Each of the 8 point defects in crystals that contain indium in the table has its distance to the site's neighbours and change in volume per atom from a calculation with PBE, run in the unnamed code.

| crystal | crystal structure | defect | mean distance to neighbours (Å) | change in volume (%) |
|---|---|---|---|---|
| Al2GaInSb4 | P-4m2 | 6.25% Ge | 2.59 | −1.3 |
| GaInO3 | P6_3/mmc | Sn-doped, cell of 30 atoms | 2.06 | 3.4 |
| Mg6InAg | P4/mmm | Au-doped, cell of 32 atoms | 3.10 | −1.5 |
| LuGaIn2O6 | R3 | F-doped, cell of 40 atoms | 2.35 | 1.5 |
| In4As3P | Cmm2 | 8.33% Sn | 2.79 | 1.5 |
| In7Ag4Bi | Amm2 | 3.57% Cd | 3.44 | −0.4 |
| Al2In2As3P | Fmm2 | 10% Hg | 2.63 | −0.2 |
| ScAlGa2In2N6 | Cm | Se-doped, cell of 36 atoms | 2.56 | 4.1 |

The distance to the site's neighbours and the change in volume per atom tend to move in opposite directions: a larger distance to the site's neighbours usually comes with a smaller change in volume per atom. The tendency does not hold for In4As3P with 8.33% Sn and Al2GaInSb4 with 6.25% Ge. The distance to the site's neighbours of In4As3P with 8.33% Sn is larger (2.79 Å against 2.59 Å), but its change in volume per atom is larger (1.5 % against −1.3 %).